Table of density of states near the Fermi level and work function for films that contain copper

The table lists the density of states near the Fermi level and work function of 11 films that contain copper, calculated with PBEsol in GPAW. Relaxation of the structures was done earlier with PBE, not with the method used here.

```
crystal         crystal structure                   film  DOS within 0.2 eV of the Fermi level (states/eV per atom)  work function (eV)
CuSe2(010)                   Pnnm                 12.5 Å                                                       0.52                 5.2
Cu2Pd5(100)                  C2/m                 16.4 Å                                                       1.30                 5.0
Cu2Ru(001)                 I4/mmm                 17.5 Å                                                       0.93                 4.8
InCuTe2(010)                 C2/m                  8.3 Å                                                       0.54                 4.8
Cu6Pt(100)                   C2/m                 12.9 Å                                                       0.37                 4.7
AlCoCu(100)                  I4mm                  7.2 Å                                                       1.00                 4.4
ZnAl4Cu(100)                 I422                  6.2 Å                                                       0.27                 4.4
Ti2Cu3W(11-20)                  –  8 Å, W at the surface                                                       1.00                 4.4
CuAuSn2(10-10)              P-3m1                 11.2 Å                                                       0.47                 4.3
Hf2Cu(001)                 I4/mmm                 11.2 Å                                                       1.81                 4.1
LaCu2Si2(100)              I4/mmm                  8.3 Å                                                       0.51                 3.9
```

Hf2Cu(001) tops the table in density of states near the Fermi level with 1.81 states/eV per atom, while ZnAl4Cu(100) is at the bottom with 0.27 states/eV per atom. No clear trend connects density of states near the Fermi level with work function in this table. CuSe2(010) (0.52 states/eV per atom) and LaCu2Si2(100) (0.51 states/eV per atom) hardly differ in density of states near the Fermi level, but their work function is 5.2 eV and 3.9 eV.